**Crystals of space group P-4m2: net spin moment per atom, density of states near the Fermi level and degree of spin polarisation near the Fermi level**

The net spin moment per atom, density of states near the Fermi level and degree of spin polarisation near the Fermi level of 9 crystals of space group P-4m2 were calculated with LDA, using FLEUR MaX-R8.1, and are collected in the table. The crystal structures had previously been relaxed with PBE. The mean atomic mass is not a calculated result. It follows from the formula.

| crystal | net moment per atom (μB) | DOS within 0.2 eV of the Fermi level (states/eV per atom) | mean atomic mass (u) | degree of spin polarisation (%) |
|---|---|---|---|---|
| Fe2Ni3Au3 | 0.992 | 1.3 | 109.83 | 75.7 |
| Fe3Pd3Pt2 | 1.309 | 1.0 | 109.62 | 53.5 |
| Fe2Ni3Pt3 | 1.143 | 1.0 | 109.13 | 56.0 |
| Fe3Co3Pt2 | 1.664 | 1.1 | 91.81 | 43.9 |
| Fe3Ni3Pt2 | 1.360 | 1.1 | 91.72 | 52.5 |
| Mn3Fe3Pt2 | 1.910 | 1.9 | 90.31 | 8.0 |
| MnFeNi3Pd3 | 1.172 | 0.8 | 75.77 | 44.1 |
| Fe2Co3Ni3 | 1.457 | 0.8 | 58.07 | 52.1 |
| TiNbO4 | 0.134 | 0.8 | 34.13 | 67.4 |

The extremes of net spin moment per atom are Mn3Fe3Pt2 with 1.910 μB and TiNbO4 with 0.134 μB. Where the degree of spin polarisation near the Fermi level is higher, the net spin moment per atom is mostly smaller. Fe3Ni3Pt2 and MnFeNi3Pd3 go against this: Fe3Ni3Pt2 has the higher degree of spin polarisation near the Fermi level (52.5 % against 44.1 %), yet its net spin moment per atom is larger (1.360 μB against 1.172 μB). For the 5 crystals that contain platinum, the mean net spin moment per atom is 1.477 μB. The remaining crystals give 0.939 μB.